We calculated the mean nearest-neighbour distance and transverse speed of sound of 13 crystals that contain phosphorus at the SevenNet-l3i5 level with SevenNet. The values are listed in the table below. The mean atomic mass listed in the table is not a calculated quantity but follows directly from the chemical formula.

| crystal | structure | mean atomic mass (u) | mean nearest-neighbour distance (Å) | transverse speed of sound (km/s) |
|---|---|---|---|---|
| Al3AsPN | P3m1 | 33.47 | 2.16 | 2.98 |
| In6Sb3AsP2 | Pmm2 | 99.26 | 2.70 | 1.91 |
| GaInP2 | R3m | 61.62 | 2.43 | 2.85 |
| BaSrHgP2 | Cmc2_1 | 97.50 | 2.83 | 1.86 |
| In4AsP3 | P-43m | 78.39 | 2.60 | 2.55 |
| Al3P2N | I-4m2 | 26.15 | 2.16 | 4.06 |
| Mg2ZnSi2GeP6 | Cm | 35.72 | 2.30 | 2.55 |
| InP | wurtzite | 72.90 | 2.58 | 2.78 |
| Al2Ga2PN3 | Pm | 33.30 | 1.97 | 3.71 |
| Ga4In2Sb5P | Pm | 95.69 | 2.61 | 1.87 |
| B6Sb3As2P | P31m | 50.91 | 2.08 | 3.52 |
| Ga5AsP4 | Cm | 54.74 | 2.39 | 2.95 |
| Zr3P4 | I-43d | 56.80 | 2.72 | 2.84 |

On the whole, the transverse speed of sound tends to be lower where the mean atomic mass is higher. GaInP2 and Mg2ZnSi2GeP6 provide a counterexample. The mean atomic mass of GaInP2 is higher (61.62 u against 35.72 u), but the transverse speed of sound of GaInP2 is higher (2.85 km/s against 2.55 km/s). The transverse speed of sound ranges from 1.86 km/s for BaSrHgP2 to 4.06 km/s for Al3P2N. The mean transverse speed of sound is 3.58 km/s for the 3 crystals that contain aluminium and 2.57 km/s for those that do not.